The table holds calculated ionisation energy, surface energy, electron affinity and minimum direct gap of 13 films that contain gold. Method: PBE. Program: VASP.

| crystal | crystal structure | film | ionisation energy (eV) | surface energy (J/m²) | electron affinity (eV) | minimum direct gap (eV) |
|---|---|---|---|---|---|---|
| ScAuGe(110) | half-Heusler | 4.4 Å | 4.160 | 1.19 | 3.80 | 0.39 |
| Au2O3(010) | Fdd2 | 13.0 Å | 6.551 | 1.08 | 6.32 | 0.27 |
| LuAuSn(110) | half-Heusler | 4.7 Å | 3.832 | 1.06 | 3.56 | 0.31 |
| GaAuAsP(11-20) | R3m | 5.8 Å | 5.001 | 0.39 | 4.72 | 0.38 |
| Cd2AgAuSb2(11-20) | R3m | 4.7 Å | 4.828 | 0.27 | 3.60 | 1.23 |
| InAuSb2(11-20) | R3m | 6.8 Å | 4.229 | 0.21 | 4.03 | 0.40 |
| NaAuO2(100) | C2/m | 11.9 Å | 5.528 | 0.20 | 4.63 | 1.31 |
| CsRbAu2Se2(010) | Amm2 | 7.2 Å | 4.254 | 0.13 | 2.57 | 1.68 |
| K2Au2GeSe4(001) | Fddd | 11.8 Å | 4.941 | 0.13 | 3.44 | 1.63 |
| InAuTeSe(11-20) | R3m | 9.1 Å | 5.200 | 0.11 | 4.49 | 0.80 |
| RbAuBr3(010) | C2/m | 14.9 Å | 6.389 | 0.09 | 5.45 | 0.94 |
| CuAuI2(11-20) | P3m1 | 6.7 Å | 5.224 | -0.04 | 3.52 | 1.70 |
| InAuAsCl(100) | Pmn2_1 | 6.1 Å | 6.412 | -0.09 | 5.74 | 0.92 |

CuAuI2(11-20) has the largest minimum direct gap in the table, 1.70 eV. The smallest minimum direct gap belongs to Au2O3(010), with 0.27 eV. A larger minimum direct gap mostly goes with a lower surface energy. CsRbAu2Se2(010) does not follow this. Its minimum direct gap is larger than that of InAuAsCl(100), 1.68 eV against 0.92 eV. Yet its surface energy is higher: 0.13 J/m² against -0.09 J/m². A further exception follows. Cd2AgAuSb2(11-20) has a larger minimum direct gap than InAuTeSe(11-20) (1.23 eV against 0.80 eV). Its surface energy is higher (0.27 J/m² against 0.11 J/m²). Split the table by whether the crystals contain selenium. The 3 that do have a mean minimum direct gap of 1.37 eV. The others have a mean of 0.79 eV.